**Table: densities of states near the Fermi level for crystals that contain niobium**

Listed below are 12 crystals that contain niobium together with their densities of states near the Fermi level. The values come from PBE calculations performed in CP2K 2026.2. Keep in mind where the structures come from. They were relaxed earlier with r2SCAN. A note on the mass column. No calculation is needed for it. It comes from the chemical formula alone.

| crystal | structure | mean atomic mass (u) | DOS within 0.2 eV of the Fermi level (states/eV per atom) |
|---|---|---|---|
| Li2NbBiO6 | P4/m | 41 | 0.018 |
| TaNb2N3 | Cm | 68 | 0.087 |
| TiNbPb2O6 | P4/mmm | 65 | 0.235 |
| Sr2HfNbO6 | I4/m | 54 | 0.249 |
| TiNbSi4 | Amm2 | 42 | 0.422 |
| TiNb4CN4 | R3m | 49 | 0.437 |
| TaNbRe2 | C2/m | 162 | 0.565 |
| TiNbW2C4 | Pmm2 | 70 | 0.604 |
| TaNb2P3 | Immm | 77 | 0.639 |
| Nb3Ge | Cu3Au type | 88 | 0.896 |
| Nb3Ga | Cu3Au type | 87 | 1.125 |
| TiTaNb2 | Heusler | 104 | 1.860 |

Which crystal has the highest density of states near the Fermi level? It is TiTaNb2, at 1.860 states/eV per atom. The lowest belongs to Li2NbBiO6, at 0.018 states/eV per atom. There is a trend here. As the mean atomic mass goes up, the density of states near the Fermi level tends to go up too. Expect some exceptions. Here is a case that breaks the rule. TaNb2N3 has a mean atomic mass of 68 u, TiNbSi4 one of 42 u. So the mean atomic mass is higher for TaNb2N3. Its density of states near the Fermi level is 0.087 states/eV per atom, though, and that is lower than 0.422 states/eV per atom for TiNbSi4. Another exception is TaNbRe2 compared with Nb3Ga. The mean atomic mass of TaNbRe2 is higher (162 u vs. 87 u). Its density of states near the Fermi level, however, is lower (0.565 states/eV per atom vs. 1.125 states/eV per atom).